Calculations with PET-OMAD-S in UPET supply the Young's modulus, elastic constant C44 and elastic constant C13 of 11 crystals of four elements, and the table collects the results.

| crystal | structure | Young's modulus (GPa) | C44 (GPa) | C13 (GPa) |
|---|---|---|---|---|
| ZrTaV2N4 | R-3m | 280.2 | 182.2 | 250 |
| Li2TaSbO6 | P4/m | 240.2 | 68.8 | 52 |
| YAl2GaN4 | I4/mmm | 155.3 | 15.7 | 140 |
| ScGa2In3N6 | P3m1 | 149.2 | 46.3 | 94 |
| GaBSbP | P3m1 | 140.1 | 46.9 | 26 |
| Sc2Zn2P2C | P-6m2 | 121.7 | 38.6 | 37 |
| Zn5Te2SeS2 | I-4m2 | 72.9 | 37.7 | 49 |
| Zn7CdTe2S6 | P3m1 | 69.8 | 22.0 | 40 |
| SnPbSeS | R3m | 63.3 | 44.8 | 44 |
| MgCd4SeS4 | I-4m2 | 44.0 | 23.7 | 51 |
| KNaHgTe2 | P-4m2 | 16.1 | 4.8 | 20 |

ZrTaV2N4 stands out with an elastic constant C13 of 250 GPa, the highest in the table, while the elastic constant C13 of KNaHgTe2, at 20 GPa, is the lowest. On the whole, the elastic constant C13 and the Young's modulus rise together: where the elastic constant C13 is higher, the Young's modulus is mostly higher too, with some exceptions. Compare MgCd4SeS4 with GaBSbP: MgCd4SeS4 has the higher elastic constant C13, 51 GPa against 26 GPa, while its Young's modulus of 44.0 GPa is lower than the 140.1 GPa of GaBSbP. Although Li2TaSbO6 and MgCd4SeS4 hardly differ in elastic constant C13 (52 GPa and 51 GPa), they are clearly apart in Young's modulus, the values being 240.2 GPa for Li2TaSbO6 and 44.0 GPa for MgCd4SeS4. The 3 crystals that contain nitrogen have a mean elastic constant C13 of 161 GPa, compared with 40 GPa for the remaining ones.